Screening crystals of space group Pm-3m by minimum optical phonon frequency and density of states near the Fermi level

The minimum optical phonon frequency and density of states near the Fermi level shown below for 9 crystals of space group Pm-3m were calculated with LDA, with every run done in VASP 6.6.1.

```
crystal  min. optical phonon at Γ (cm⁻¹)  DOS within 0.2 eV of the Fermi level (states/eV per atom)
LaSc3N                               111                                                      1.239
MgSc3O                               198                                                      0.615
Sc3ZnO                               145                                                      0.399
Sc3CuO                               121                                                      0.972
LaB6                                 192                                                      0.127
Ti3InN4                              138                                                      0.455
Mn3RhN                              −120                                                      1.250
LaLu3B                                53                                                      1.171
LaSc3B                                39                                                      1.401
```

Where the density of states near the Fermi level is higher, the minimum optical phonon frequency is usually lower. The trend has exceptions. MgSc3O has a higher density of states near the Fermi level than Sc3ZnO (0.615 states/eV per atom against 0.399 states/eV per atom), yet its minimum optical phonon frequency, 198 cm⁻¹, is higher than that of Sc3ZnO, 145 cm⁻¹. If we split the table into crystals that contain oxygen and those that do not, the 3 in the first group have a mean minimum optical phonon frequency of 155 cm⁻¹ and the rest a mean of 69 cm⁻¹. MgSc3O has the highest minimum optical phonon frequency in the set, at 198 cm⁻¹, while the lowest minimum optical phonon frequency belongs to Mn3RhN, at −120 cm⁻¹.

A negative value in this table stands for an imaginary phonon frequency. An imaginary frequency means that the structure is not stable in this form.